# Longitudinal speed of sound and maximum zone-centre phonon frequency without LO shift across crystals of space group R3m that contain phosphorus

Longitudinal speed of sound and maximum zone-centre phonon frequency without LO shift, calculated with PET-OMAD-S in UPET, for 9 crystals of space group R3m that contain phosphorus. Values are below.

```
crystal     longitudinal speed of sound (km/s)  max. phonon at Γ, no LO shift (cm⁻¹)
GaBP2                                    7.163                                   708
InBP2                                    5.784                                   700
AlBP2                                    8.479                                   697
Al2In3P4N                                5.472                                   684
In5As2PN2                                4.250                                   512
Al3Ga2AsP4                               6.329                                   448
Al2In2Sb3P                               4.051                                   404
Ga3Sb2P5                                 4.908                                   384
Ga2In3AsP4                               4.800                                   355
```

Where the maximum zone-centre phonon frequency without LO shift is higher, the longitudinal speed of sound is mostly higher as well. Al2In3P4N is an exception with respect to Al3Ga2AsP4. Its maximum zone-centre phonon frequency without LO shift is higher (684 cm⁻¹ against 448 cm⁻¹), but its longitudinal speed of sound is lower (5.472 km/s against 6.329 km/s). In5As2PN2 also goes against the trend when compared with Ga3Sb2P5. Its maximum zone-centre phonon frequency without LO shift is higher (512 cm⁻¹ vs. 384 cm⁻¹). Yet its longitudinal speed of sound is lower (4.250 km/s vs. 4.908 km/s). Group trend for longitudinal speed of sound: AlBP2 8.479 km/s, GaBP2 7.163 km/s, InBP2 5.784 km/s. It falls at every step.